## Mean nearest-neighbour distance, minimum optical phonon frequency, maximum zone-centre phonon frequency without LO shift and density of crystals with the antifluorite structure

For 7 crystals with the antifluorite structure, the table gives the mean nearest-neighbour distance, minimum optical phonon frequency, maximum zone-centre phonon frequency without LO shift and density. These are calculated values, obtained with PBE+D3(BJ) in Quantum ESPRESSO 7.5.

| crystal | mean nearest-neighbour distance (Å) | min. optical phonon at Γ (cm⁻¹) | max. phonon at Γ, no LO shift (cm⁻¹) | density (g/cm³) |
|---|---|---|---|---|
| Li2S | 2.4115 | 363 | 407.0 | 1.8 |
| Mg2Sn | 2.9060 | 198 | 219.0 | 3.7 |
| K2S | 3.1751 | 131 | 172.7 | 1.9 |
| Mg2Pb | 2.9448 | 179 | 207.0 | 5.4 |
| Rb2S | 3.3368 | 84 | 148.2 | 2.9 |
| Na2S | 2.7919 | 198 | 220.9 | 1.9 |
| Li2O | 1.9596 | 479 | 559.4 | 2.1 |

In this table the ranking by mean nearest-neighbour distance is exactly the ranking by maximum zone-centre phonon frequency without LO shift read backwards.